I ran PBEsol calculations in VASP 6.6.1 for 17 crystals that contain indium, and the table collects the resulting electronic permittivity, density and effective hole mass. The mean atomic mass is not a result of the calculations. I read it off the formula. Calculations like these cannot tell us whether all of these crystals can actually be made, and some of them exist only on paper.

```
crystal             mean atomic mass (u)  electronic relative permittivity  density (g/cm³)  hole mass (mₑ)
Al3InP4 (P-43m)                    39.96                              8.93             3.08             0.4
Al4InN5 (R3m)                      29.28                              5.29             4.26             0.7
In2S3 (Cc)                         65.16                              6.22             4.26             0.6
Al3InB2N6 (P1)                     25.12                              5.35             4.46             0.9
ScAl2InN4 (Pm)                     33.72                              5.91             4.51             0.6
LiInTe2 (I-42d)                    94.24                              7.35             4.83             0.3
YAl2InN4 (P3m1)                    39.21                              6.37             4.85             0.5
Al2InN3 (Cmc2_1)                   35.13                              5.50             4.89             0.6
Li2YInO4 (I-4m2)                   35.20                              4.19             5.06             0.8
InPO4 (I4_1/amd)                   34.96                              3.48             5.24             3.8
Sc2AlInN4 (Pmm2)                   35.97                              8.53             5.47             0.6
MgGaInO4 (Imma)                    38.98                              3.88             5.56             1.3
Sc2AlGaInN5 (Imm2)                 37.15                              8.60             5.82             0.5
YAl2InO6 (R32)                     35.37                              4.48             5.86             0.7
YScAlInN4 (P2/m)                   41.46                              8.53             5.96             0.8
TaInO4 (P2/c)                      59.96                              4.94             8.22             2.0
LuScIn2N4 (P2/m)                   63.20                              9.11             8.47             0.4
```

The highest electronic permittivity in the table belongs to LuScIn2N4, at 9.11, and the lowest to InPO4, at 3.48. As a rule of thumb, the electronic permittivity and the effective hole mass pull in opposite directions here: where the electronic permittivity is higher, the effective hole mass tends to be smaller. The tendency does not hold for YScAlInN4 compared with Al2InN3. Although the electronic permittivity of YScAlInN4 is higher (8.53 against 5.50), its effective hole mass, 0.8 mₑ, is larger than the 0.6 mₑ of Al2InN3. The 5 crystals that contain oxygen average 4.19 in electronic permittivity. The remaining ones average 7.14.